# Table of effective hole mass, shear modulus and bulk modulus for crystals of four elements

This table holds effective hole mass, shear modulus and bulk modulus for 8 crystals of four elements. The values come from PBE calculations in GPAW. Mean atomic mass comes from the formula, not from the calculations.

```
crystal    structure  hole mass (mₑ)  shear modulus (GPa)  mean atomic mass (u)  bulk modulus (GPa)
ZrSi2SnO8       Immm           1.625               118.46                  32.8               225.8
Li3LaSeC        P3m1           1.120                38.31                  41.8                51.4
AlGaIn2S6         R3           0.676                29.44                  51.9                81.2
Cs2SrPbF6      Fm-3m           1.199                17.30                  67.5                38.8
GeSnTeS           Cm           0.161                19.62                  87.8                28.4
NaCaLaI6        P312           0.885                 7.04                 107.0                16.4
Cs2GePbI6       P4/m           0.157                 7.42                 130.7                15.9
CuAuHgI4        P222           0.421                 6.86                 138.4                15.4
```

Where the mean atomic mass is higher, the effective hole mass is mostly smaller. One exception: Cs2SrPbF6 has a higher mean atomic mass than Li3LaSeC (67.5 u against 41.8 u), while its effective hole mass is larger (1.199 mₑ against 1.120 mₑ). The effective hole mass ranges from 0.157 mₑ for Cs2GePbI6 to 1.625 mₑ for ZrSi2SnO8. The effective hole mass averages 0.488 mₑ over the 3 crystals that contain iodine and 0.956 mₑ over all others.